Calculated band gap and volume per atom for crystals of space group I4_1/amd

The table lists 11 crystals of space group I4_1/amd together with their band gap and volume per atom. All values were calculated with PBEsol in ABINIT 10.8.3.

```
crystal  band gap (eV)  volume per atom (Å³)
HfSnO4           2.449                12.871
LiInO2           1.933                10.918
LuTaO4           4.250                13.872
BiVO4            2.599                14.267
YPO4             5.980                11.835
SiO2             6.062                 8.595
LuPO4            6.051                11.369
CaSi2            0.000                19.984
HfSiO4           5.434                10.667
Si               0.000                15.024
CsReS4           0.935                32.473
```

Of all the crystals here, CsReS4 has the largest volume per atom, with 32.473 Å³. The smallest volume per atom is found for SiO2, with 8.595 Å³. Most crystals with a larger band gap have a smaller volume per atom. This is a tendency, not a strict rule. The tendency does not hold everywhere. Take LuTaO4 and LiInO2. The band gap of LuTaO4 is 4.250 eV and that of LiInO2 is 1.933 eV, so LuTaO4 has the larger band gap. Even so, the volume per atom of LuTaO4 is larger than that of LiInO2, 13.872 Å³ compared with 10.918 Å³. For the volume per atom, a mean of 11.799 Å³ holds for the 8 crystals that contain oxygen, and a mean of 22.494 Å³ for the others.